Density and mean nearest-neighbour distance of crystals that contain tungsten, calculated values

This entry collects the density and mean nearest-neighbour distance of 12 crystals that contain tungsten. The values are results of PET-OMat-S+D3(BJ) calculations performed with UPET.

\begin{tabular}{lrr}
\hline
crystal & density (g/cm³) & mean nearest-neighbour distance (Å) \\
\hline
HfWO5 (C2) & 8.5 & 1.92 \\
W3MoS8 (Imm2) & 7.1 & 2.40 \\
WMoSeS3 (Cm) & 6.9 & 2.42 \\
WMoSeS3 (P3m1) & 7.0 & 2.42 \\
W2Mo2Se5S3 (Cm) & 7.7 & 2.46 \\
W3MoSe4S4 (P3m1) & 8.1 & 2.46 \\
WSeS (P-3m1) & 8.7 & 2.47 \\
W4Se5S3 (P3m1) & 8.9 & 2.47 \\
W2Se3S (P-3m1) & 9.1 & 2.49 \\
W3MoTe2Se5S (Pm) & 8.8 & 2.53 \\
WTeSe (P-6m2) & 9.8 & 2.63 \\
W2Te3Se (P-6m2) & 9.9 & 2.68 \\
\hline
\end{tabular}

Crystals with a higher density tend, on the whole, to have a larger mean nearest-neighbour distance as well. Compare HfWO5 and WMoSeS3 (Cm): the density is higher for HfWO5 (8.5 g/cm³ against 6.9 g/cm³), whereas the mean nearest-neighbour distance of HfWO5 is smaller (1.92 Å against 2.42 Å). This does not follow the tendency. The values of mean nearest-neighbour distance lie between 1.92 Å, found for HfWO5, and 2.68 Å, found for W2Te3Se.

The present calculations say nothing about whether each of these crystals can be made, and a number of them remain hypothetical.